# Data for crystals that contain niobium: Fermi velocity and density of states near the Fermi level

Calculations with revPBE in FLEUR MaX-R8.1 were performed for 12 crystals that contain niobium, and the resulting Fermi velocity and density of states near the Fermi level are collected in the table below. Prior to these calculations, all structures were relaxed with PBEsol. Unlike the other columns, the mean atomic mass was not calculated but derived from the formula.

| crystal | mean atomic mass (u) | mean Fermi velocity (×10⁵ m/s) | DOS within 0.2 eV of the Fermi level (states/eV per atom) |
|---|---|---|---|
| NbWMo (P3m1) | 124.2 | 7.7 | 0.49 |
| NbW3 (Cmmm) | 161.1 | 7.5 | 0.41 |
| NbW (Cmme) | 138.4 | 6.3 | 0.62 |
| HfNbSi2 (Pmmm) | 81.9 | 5.3 | 0.54 |
| NbRe (Cmme) | 139.6 | 5.2 | 0.80 |
| ZrNbSi2 (Pmmm) | 60.1 | 5.2 | 0.57 |
| NbRu (P4/mmm) | 97.0 | 4.7 | 1.16 |
| HfNbSi (P3m1) | 99.8 | 4.5 | 0.61 |
| NbNiSi2 (Pmmm) | 51.9 | 4.2 | 0.50 |
| ZrNbC (R3m) | 65.4 | 3.8 | 0.67 |
| TiNbRu2 (P4/mmm) | 85.7 | 3.5 | 0.75 |
| NbP (WC type) | 61.9 | 3.2 | 0.25 |

Of the crystals listed, NbRu has the highest density of states near the Fermi level, at 1.16 states/eV per atom, and NbP the lowest, at 0.25 states/eV per atom. In this set of crystals, the Fermi velocity shows no clear dependence on the density of states near the Fermi level.